# Computed distance to the site's neighbours, change in volume per atom and maximum gap near the Fermi level across point defects in crystals that contain iodine

Calculations with PBE in VASP 6.6.1 provided the distance to the site's neighbours, change in volume per atom and maximum gap near the Fermi level of 14 point defects in crystals that contain iodine, which are summarized in the table below.

| crystal | crystal structure | defect | mean distance to neighbours (Å) | change in volume (%) | max. gap near the Fermi level (eV) |
|---|---|---|---|---|---|
| BaI2 | Pnma | 6.25% Se | 3.2405 | 0.86 | 2.2 |
| KI | rock salt | Te-doped, cell of 32 atoms | 3.6209 | 0.22 | 3.1 |
| CsRb3ICl3 | Pm-3m | Te-doped, cell of 32 atoms | 3.5387 | 0.19 | 3.4 |
| Sr2TlAsI2 | P-6m2 | In-doped, +0.75% biaxial strain in the (0001) plane, cell of 24 atoms | 3.5362 | −0.06 | 0.3 |
| Ba2I2O | Ibam | 25% Te | 3.8673 | −0.23 | 2.3 |
| K2IBr | P4/mmm | Te-doped, cell of 32 atoms | 3.6866 | −0.27 | 2.4 |
| Na3ICl2 | P-3m1 | Se-doped, +2.4% biaxial strain in the (0001) plane, cell of 24 atoms | 3.0880 | −0.30 | 2.6 |
| PbICl | Pnma | Se-doped, cell of 24 atoms | 3.0062 | −1.28 | 2.3 |
| Cu5AgI6 | Pm | 16.7% Te | 2.5698 | −1.30 | 0.9 |
| Cs2SnI6 | Fm-3m | Ti-doped, cell of 36 atoms | 2.7794 | −1.36 | 0.4 |
| CuI | wurtzite | Se-doped, cell of 36 atoms | 2.3512 | −1.47 | 1.2 |
| Cs2SnI3Br3 | Fmm2 | 16.7% S | 2.4106 | −2.05 | 2.0 |
| LiIO3 | P6_3 | Si-doped, cell of 30 atoms | 1.5851 | −2.90 | 3.4 |
| Ca2PI | R-3m | 25% Se | 3.1387 | −4.60 | 1.3 |

At the upper end of the distance to the site's neighbours column stands Ba2I2O with 25% Te with 3.8673 Å. At the lower end stands Si-doped LiIO3 with 1.5851 Å. The change in volume per atom and the distance to the site's neighbours tend to rise together: a larger change in volume per atom usually comes with a larger distance to the site's neighbours. Not every pair follows the rule. For BaI2 with 6.25% Se the change in volume per atom is 0.86 % and for Ba2I2O with 25% Te it is −0.23 %, yet the distance to the site's neighbours of BaI2 with 6.25% Se (3.2405 Å) is smaller than that of Ba2I2O with 25% Te (3.8673 Å).